# Results for films with (100) faces: mean nearest-neighbour distance and surface energy

Here you find 6 films with (100) faces. For each of them, the mean nearest-neighbour distance and surface energy were calculated with Tersoff in LAMMPS 22 Jul 2025, and the table shows the results.

| crystal | crystal structure | film | mean nearest-neighbour distance (Å) | surface energy (J/m²) |
|---|---|---|---|---|
| Si9C(100) | Imm2 | 7.3 Å | 2.12 | 1.2 |
| Si5C(100) | Imm2 | 7.1 Å | 2.00 | 1.2 |
| Si2C(100) | Imm2 | 9.7 Å | 1.94 | 1.6 |
| Si3C(100) | Fmm2 | 5.1 Å | 1.88 | 1.6 |
| SiC(100) | Pmma | 4.5 Å | 1.75 | 1.6 |
| SiO2(100) | P4_12_12 | 12.7 Å | 1.63 | 2.0 |

The mean nearest-neighbour distance ranges from 1.63 Å for SiO2(100) to 2.12 Å for Si9C(100). If you compare the mean nearest-neighbour distance and the surface energy column, you will see that a larger mean nearest-neighbour distance mostly goes with a lower surface energy.